The table lists the ionisation energy, surface energy, mean nearest-neighbour distance and band gap of 15 films that contain oxygen. All values were calculated with PBE in GPAW 26.7.0.

```
crystal	crystal structure	film	ionisation energy (eV)	surface energy (J/m²)	mean nearest-neighbour distance (Å)	band gap (eV)
SiO2(100)	P2_1	4.4 Å	8.33	0.5	1.648	5.369
HfSiO4(110)	F-43m	8.8 Å	5.89	1.5	1.686	0.696
SnSiO4(100)	I-4	5.3 Å	7.71	0.6	1.717	2.497
GeO2(001)	P4_32_12	5.5 Å	8.11	1.4	1.732	1.999
SiGeO4(010)	Cmmm	12.4 Å	7.79	0.9	1.818	2.086
ZrGeO4(100)	I-4m2	7.7 Å	6.64	0.8	1.881	2.664
Zn2CdO3(010)	Imm2	5.1 Å	6.11	0.8	1.944	1.270
TiO2(001)	I4_1/amd	7.3 Å	6.26	1.0	1.946	1.568
ZnO(11-20)	wurtzite	9.9 Å	6.11	0.9	1.947	1.232
Zn3SO2(100)	Imm2	3.5 Å	6.22	0.4	1.954	2.510
MgZn2O3(010)	Imm2	19.6 Å	6.13	0.9	1.968	1.492
ZrO2(100)	P4_2/nmc	7.2 Å	6.01	0.9	2.015	3.559
Sr2TiSnO6(100)	I4/m	5.7 Å	5.38	0.8	2.025	2.953
HfO2(100)	P4_2/nmc	14.4 Å	5.73	1.0	2.052	3.735
ZrHfO4(100)	Pmmn	5.4 Å	4.86	1.7	2.069	2.595
```

Of all crystals in the table, SiO2(100) has the highest ionisation energy, at 8.33 eV. The lowest ionisation energy belongs to ZrHfO4(100), at 4.86 eV. As a tendency, the mean nearest-neighbour distance is smaller in crystals whose ionisation energy is higher. This does not hold for every pair. Compare TiO2(001) with HfSiO4(110). The ionisation energy is higher for TiO2(001) (6.26 eV) than for HfSiO4(110) (5.89 eV). Still, the mean nearest-neighbour distance of TiO2(001) is larger, at 1.946 Å against 1.686 Å. The mean ionisation energy is 7.43 eV for the 4 crystals that contain silicon. It is 6.14 eV for the remaining crystals.